The table below lists the density of states near the Fermi level, defect formation energy and maximum shift of a host atom of 12 point defects in crystals that contain magnesium, all calculated with PBEsol in VASP.

```
crystal	crystal structure	defect	DOS within 0.4 eV of the Fermi level (states/eV per atom)	defect formation energy (eV)	max. shift of a host atom (Å)
Mg2ZnHgO4	P4/mmm	Mg vacancy, cell of 31 atoms	0.128	3.829	0.22
MgAuSb	I-4m2	Au vacancy, −2% biaxial strain in the (001) plane, cell of 23 atoms	0.160	0.713	0.14
BaMg4Si3	P4/mmm	H interstitial, cell of 33 atoms	0.197	0.540	0.09
Mg3Cu2As2Te	P4/mmm	Cu interstitial, cell of 33 atoms	0.206	0.361	0.70
Mg3Sb2P4	P-43m	Mg vacancy, cell of 35 atoms	0.285	2.087	0.74
Mg2AgPt	P4/mmm	Mg vacancy, cell of 31 atoms	0.320	2.123	0.10
Li2Mg3As2Se	P4/mmm	Mg vacancy (6-fold site), cell of 31 atoms	0.356	2.618	0.30
Mg6CuSb	Amm2	Cu vacancy, cell of 31 atoms	0.374	0.291	0.12
MgPbSeC	R3m	C-on-Se antisite, cell of 28 atoms	0.376	3.623	0.49
MgIr2Si	Heusler	Ir-on-Mg antisite, cell of 32 atoms	0.422	3.032	0.01
BaLaMg4	F-43m	La vacancy, cell of 23 atoms	0.939	1.337	0.13
Sr4LiMg	I422	Mg vacancy, cell of 23 atoms	1.168	0.503	0.27
```

In this set, the Mg vacancy in Sr4LiMg stands at the top in density of states near the Fermi level, with 1.168 states/eV per atom, and the Mg vacancy in Mg2ZnHgO4 at the bottom, with 0.128 states/eV per atom. In this table, the density of states near the Fermi level and the maximum shift of a host atom show no clear relation to each other. A similar density of states near the Fermi level does not guarantee a similar maximum shift of a host atom. For the Cu vacancy in Mg6CuSb the two values are 0.374 states/eV per atom and 0.12 Å, and for the C-on-Se antisite in MgPbSeC they are 0.376 states/eV per atom and 0.49 Å.